This table gives distance to the site's neighbours, maximum gap near the Fermi level and change in volume per atom for 11 point defects in crystals that contain scandium. The values are not measured. They were calculated with PBE, using CP2K.

```
crystal    crystal structure                                                             defect  mean distance to neighbours (Å)  max. gap near the Fermi level (eV)  change in volume (%)
Sc3Al2N5                R-3m                                                           11.1% Hf                           2.1944                                 0.4                 0.102
KScO2                   R-3m                                                             25% Hf                           2.1258                                 3.7                 0.423
Sc5AlN6                 P2/m                                                             20% Mg                           2.2899                                 0.6                −0.741
ScAlN2                P4/mmm  Hf-doped, +2% biaxial strain in the (001) plane, cell of 32 atoms                           2.1697                                 0.8                 0.124
Sc2AlN3                P-3m1                                          O-doped, cell of 24 atoms                           2.2243                                 0.5                −0.301
LuY2ScO6                P3m1                                          F-doped, cell of 30 atoms                           2.3453                                 3.8                 1.134
Sc3InN4                 Pmmm                                         Ga-doped, cell of 32 atoms                           2.2361                                 0.7                −1.664
LuSc2F9                 Cmmm                                         Bi-doped, cell of 24 atoms                           2.2679                                 5.7                 6.666
ScAlGa2N4              P-42m                                         Pb-doped, cell of 32 atoms                           2.3289                                 1.3                 3.626
ScAlCu2O4               P2/m                                                             25% Cd                           2.1635                                 1.2                 3.892
Y2ScInN4                 R3m                                                              25% O                           2.3991                                 1.0                −0.914
```

In this table, the distance to the site's neighbours and the change in volume per atom show no clear relation. Of all crystals in the table, Y2ScInN4 with 25% O has the largest distance to the site's neighbours and KScO2 with 25% Hf the smallest. Hf-doped ScAlN2 and ScAlCu2O4 with 25% Cd have nearly the same distance to the site's neighbours (2.1697 Å and 2.1635 Å), but clearly different changes in volume per atom (0.124 % and 3.892 %).